### Mean nearest-neighbour distance and density of states near the Fermi level of crystals of space group P3m1

The table holds 12 crystals of space group P3m1 with their mean nearest-neighbour distance and density of states near the Fermi level, all calculated with PBEsol using VASP.

```
crystal      mean nearest-neighbour distance (Å)  DOS within 0.2 eV of the Fermi level (states/eV per atom)
Si2Ge5C                                    2.233                                                       0.09
Ga3BSbP3                                   2.298                                                       0.16
In4Sb3N                                    2.574                                                       0.22
In6Ni3Ag                                   2.622                                                       0.26
Hg2AsI                                     2.791                                                       0.31
SrAl2InSb                                  2.829                                                       0.32
ZrHfSnS6                                   2.612                                                       0.40
ZrHfSiSe6                                  2.643                                                       0.45
NiPd2RuSi2                                 2.466                                                       0.51
AlNi                                       2.421                                                       0.58
Al4Ni2Ru2Mo                                2.401                                                       0.72
CdCu3O4                                    1.956                                                       1.00
```

Of all rows, CdCu3O4 shows the highest density of states near the Fermi level, at 1.00 states/eV per atom. The lowest density of states near the Fermi level belongs to Si2Ge5C, at 0.09 states/eV per atom. In these crystals the mean nearest-neighbour distance and the density of states near the Fermi level look unrelated. The 3 crystals that contain antimony have a mean density of states near the Fermi level of 0.23 states/eV per atom, the others one of 0.48 states/eV per atom. I should keep in mind that some of these crystals are only hypothetical. The calculations say nothing about whether they can be made.